**Mercury-doped crystals: change in volume per atom, substitution energy and distance to the site's neighbours**

For 8 mercury-doped crystals, the change in volume per atom, substitution energy and distance to the site's neighbours were calculated with SevenNet-0 in SevenNet 0.13.0. The results are listed in the table below.

```
crystal,crystal structure,defect,change in volume (%),substitution energy (eV),mean distance to neighbours (Å)
AlBO3,R-3c,"Hg-doped, cell of 40 atoms",6.5,7.9,2.27
Ga3AlAs4,P-4m2,"Hg-doped, +1% biaxial strain in the (001) plane, cell of 32 atoms",1.1,1.1,2.61
GaAs,wurtzite,"Hg-doped, cell of 36 atoms",1.4,1.1,2.62
AlNi4As3,P-6m2,"Hg-doped, cell of 32 atoms",1.4,1.4,2.64
Al6GaSbP6,R3m,"Hg-doped, cell of 42 atoms",0.4,0.9,2.69
Ti2AlGa,Pmmm,"Hg-doped, cell of 32 atoms",0.8,0.7,2.89
Al3Ga,Cmmm,"Hg-doped, cell of 32 atoms",1.6,0.4,2.97
Li9Al4,C2/m,"Hg-doped, cell of 26 atoms",1.1,-0.4,2.98
```

Hg-doped Li9Al4 has the largest distance to the site's neighbours in the table (2.98 Å). The smallest distance to the site's neighbours is found for Hg-doped AlBO3 (2.27 Å). With some exceptions, the crystals with higher substitution energies are those with smaller distances to the site's neighbours. The tendency does not hold for Hg-doped AlNi4As3 and Hg-doped Ga3AlAs4. The substitution energy of Hg-doped AlNi4As3, 1.4 eV, is higher than that of Hg-doped Ga3AlAs4, 1.1 eV, but its distance to the site's neighbours, 2.64 Å, is larger than the 2.61 Å of Hg-doped Ga3AlAs4.

The defects carry no charge, and the atoms added or removed are exchanged with the pure elements.